Here we have calculated the net spin moments per atom for 8 crystals of space group P4/mmm, using HSE06 as the method and the unnamed code as the program, and collected the results in a table. It is important to know that the atomic positions and cell shapes came from an earlier relaxation with r2SCAN. One column needs no calculation at all: the mean atomic mass comes straight from the formula of each crystal.

| crystal | net moment per atom (μB) | mean atomic mass (u) |
|---|---|---|
| HfFePd6 | 0.56 | 109.11 |
| HfRuPb2O6 | 0.20 | 79.00 |
| ScRuBi2O6 | 0.11 | 66.00 |
| Ba2HfRuO6 | 0.21 | 65.02 |
| SrTiBi2O6 | 0.22 | 64.94 |
| Ga2CoNi | 0.27 | 64.27 |
| Ba2ZrRuO6 | 0.21 | 56.29 |
| Ba2TiRuO6 | 0.20 | 51.96 |

Reading down the column, we find that the net spin moment per atom is largest for HfFePd6, at 0.56 μB, and smallest for ScRuBi2O6, at 0.11 μB. For these crystals, the net spin moment per atom varies without any clear link to the mean atomic mass. Averaged over the 5 crystals that contain ruthenium, the net spin moment per atom is 0.19 μB. For all the other crystals, the average is 0.35 μB.